## Log entry, crystals of two elements: density of states near the Fermi level and Fermi velocity

Below are calculated density of states near the Fermi level and Fermi velocity for 14 crystals of two elements. The method throughout is PBEsol+SOC, and the code is GPAW. The crystal structures were relaxed beforehand with r2SCAN, not with the method used for these values. We list the mean atomic mass for reference only, since it comes from the formula and not from the calculations.

| crystal | structure | mean atomic mass (u) | DOS within 0.2 eV of the Fermi level (states/eV per atom) | mean Fermi velocity (×10⁵ m/s) |
|---|---|---|---|---|
| PtRu | WC type | 148.1 | 1.357 | 3.4 |
| IrRu | P4/nmm | 146.6 | 0.907 | 6.0 |
| AgW | CsCl type | 145.9 | 1.221 | 3.4 |
| PtMo | Pmma | 145.5 | 0.773 | 3.5 |
| PdTe2 | CdI2 type | 120.5 | 0.508 | 5.9 |
| Ag3Sb | Pmm2 | 111.3 | 0.292 | 9.0 |
| PdRu | P4/nmm | 103.7 | 1.053 | 4.4 |
| RhRu | P4/nmm | 102.0 | 1.072 | 5.3 |
| Cu3Pt | C2/m | 96.4 | 0.391 | 5.9 |
| NiSb | NiAs type | 90.2 | 0.525 | 5.9 |
| CdO | rock salt | 64.2 | 0.247 | 2.3 |
| NbP | WC type | 61.9 | 0.307 | 3.0 |
| ZrN | rock salt | 52.6 | 0.335 | 10.1 |
| AlAs | rock salt | 51.0 | 0.393 | 7.4 |

Knowing the Fermi velocity of a crystal here does not tell you much about its density of states near the Fermi level. For IrRu the Fermi velocity is 6.0 ×10⁵ m/s and the density of states near the Fermi level is 0.907 states/eV per atom. For Cu3Pt the Fermi velocity is almost the same, 5.9 ×10⁵ m/s, but the density of states near the Fermi level is 0.391 states/eV per atom.